Computed formation energy and effective hole mass for a set of crystals that contain arsenic

For 11 crystals that contain arsenic, the formation energy and effective hole mass were determined by calculation. The method was r2SCAN and the code was VASP 6.6.1.

| crystal | formation energy (eV/atom) | hole mass (mₑ) |
|---|---|---|
| In2AsP (Ima2) | −0.3756 | 0.10 |
| GaAs (zinc blende) | −0.4590 | 0.12 |
| Al2Ga2Sb3As (Pm) | −0.2996 | 0.14 |
| AlGa4InAs5P (Cm) | −0.4710 | 0.15 |
| Al6Sb4AsP (Pm) | −0.3498 | 0.23 |
| AlGa2In2AsP4 (Cm) | −0.4739 | 0.24 |
| Al4Ga2SbAs3P2 (P1) | −0.5301 | 0.25 |
| MgAs2P2 (P2_1/c) | −0.3195 | 0.30 |
| Al5GaAs3P3 (P3m1) | −0.6500 | 0.31 |
| Sr3AsBr3 (Pm-3m) | −2.1920 | 0.41 |
| CsRbAs2O4 (Pmc2_1) | −1.6601 | 3.35 |

In broad terms, the effective hole mass tends to be smaller where the formation energy is higher. MgAs2P2 and AlGa4InAs5P run counter to this tendency. The formation energy of MgAs2P2 (−0.3195 eV/atom) exceeds that of AlGa4InAs5P (−0.4710 eV/atom), whereas the effective hole mass of MgAs2P2 (0.30 mₑ) is larger than that of AlGa4InAs5P (0.15 mₑ).